**A table of crystals that contain selenium: volume per atom and density**

Using MACE-MPA-0+D3(BJ) in MACE 0.3.16, we calculated the volume per atom and density of 10 crystals that contain selenium, and the results are collected in the table below. Unlike the other columns, the mean atomic mass was not calculated but simply read off the chemical formula.

| crystal | mean atomic mass (u) | volume per atom (Å³) | density (g/cm³) |
|---|---|---|---|
| Hf2TeSe3 (P2_1/m) | 120.2 | 25.55 | 7.82 |
| W3MoTe2Se6 (P3m1) | 114.7 | 21.54 | 8.84 |
| W3MoSe8 (Imm2) | 106.6 | 20.60 | 8.59 |
| W2TeSeS2 (P3m1) | 106.4 | 20.22 | 8.74 |
| Hf4Se3S5 (Cm) | 92.6 | 22.43 | 6.85 |
| Hf2SeS3 (Cm) | 88.7 | 22.15 | 6.65 |
| CuBiSeCl2 (Cmcm) | 84.5 | 22.76 | 6.16 |
| ZnCdSe2 (P-4m2) | 83.9 | 25.68 | 5.43 |
| ZrHf3Se2S6 (Cm) | 81.4 | 22.27 | 6.07 |
| Cd3SeS2 (P-3m1) | 80.1 | 20.90 | 6.36 |

Where the density is higher, the mean atomic mass is usually higher as well. The trend is not without exceptions. The density of W2TeSeS2 is higher than that of Hf2TeSe3, 8.74 g/cm³ compared with 7.82 g/cm³, but the mean atomic mass of W2TeSeS2 is lower: 106.4 u against 120.2 u. Heavier atoms do not guarantee a denser crystal. Hf2TeSe3 has them, yet its volume per atom, 25.55 Å³, is enough larger than that of W2TeSeS2, 20.22 Å³, to leave it the less dense of the two. Another pair that goes against the trend is Cd3SeS2 and ZnCdSe2. Although Cd3SeS2 has a higher density (6.36 g/cm³, against 5.43 g/cm³ for ZnCdSe2), its mean atomic mass is lower: 80.1 u as opposed to 83.9 u. One might expect the crystal with heavier atoms to be denser, but ZnCdSe2 is less dense than Cd3SeS2. Its atoms occupy 25.68 Å³ each, against 20.90 Å³, and since density is mass per volume, that difference decides the matter.